Crystals of space group R-3 that contain tellurium and their mean nearest-neighbour distance, band gap, density and lattice parameter c

Below you'll find 6 crystals of space group R-3 that contain tellurium with their mean nearest-neighbour distance, band gap, density and lattice parameter c. These are calculated values. The method was rev-vdW-DF2, run in Quantum ESPRESSO 7.5.

| crystal | mean nearest-neighbour distance (Å) | band gap (eV) | density (g/cm³) | c (Å) |
|---|---|---|---|---|
| PbPTe3 | 2.62 | 0.5 | 6.3 | 20.04 |
| SiSbTe3 | 2.62 | 0.4 | 5.5 | 21.31 |
| InGeTe3 | 2.66 | 0.3 | 6.0 | 21.31 |
| GeBiTe3 | 2.70 | 0.2 | 6.6 | 21.18 |
| GeSbTe3 | 2.69 | 0.0 | 5.9 | 20.92 |
| FePTe3 | 2.49 | 0.0 | 6.7 | 17.12 |

Lattice parameter c and density mostly move in opposite directions. Where the lattice parameter c is larger, the density is usually lower. InGeTe3 and GeSbTe3 go against this. InGeTe3 has the larger lattice parameter c, 21.31 Å against 20.92 Å. Yet its density is higher, 6.0 g/cm³ against 5.9 g/cm³. Averaged over the 3 crystals that contain germanium, the lattice parameter c is 21.14 Å. For the rest it is 19.49 Å.